Calculated band gap, volume per atom, formation energy and density of crystals that contain sodium

Calculated values of the band gap, volume per atom, formation energy and density are presented for 10 crystals that contain sodium. The calculations were carried out with GPAW at the PBEsol level.

```
crystal            band gap (eV)  volume per atom (Å³)  formation energy (eV/atom)  density (g/cm³)
NaTlSb2Se4 (C2/m)           0.16                 26.42                      -0.480             6.18
Na6GeS (P-6m2)              0.00                 25.22                      -0.340             2.00
Na2CdSiS4 (I-42m)           1.80                 23.89                      -0.884             2.73
Na6SeS2 (I4/mmm)            2.22                 23.89                      -1.064             2.17
NaGaTeSe (P4mm)             0.00                 23.35                      -0.362             5.32
NaLi5Sb2 (P3m1)             0.60                 20.97                      -0.586             2.98
NaZnGa8 (C2/m)              0.00                 19.46                      -0.024             5.51
Na4PbO3 (Cc)                2.10                 17.23                      -1.278             4.18
NaLi5P2 (P3m1)              0.85                 16.08                      -0.613             1.54
Na2HgGeO4 (Pmm2)            0.00                 11.94                      -1.192             6.66
```

- The highest formation energy in the table belongs to NaZnGa8 (-0.024 eV/atom), and the lowest to Na4PbO3 (-1.278 eV/atom).
- A higher formation energy is, for the most part, accompanied by a smaller band gap.
- NaLi5Sb2 and Na2HgGeO4 run counter to this tendency. The formation energy of NaLi5Sb2 (-0.586 eV/atom) exceeds that of Na2HgGeO4 (-1.192 eV/atom), whereas the band gap of NaLi5Sb2 (0.60 eV) is larger than that of Na2HgGeO4 (0.00 eV).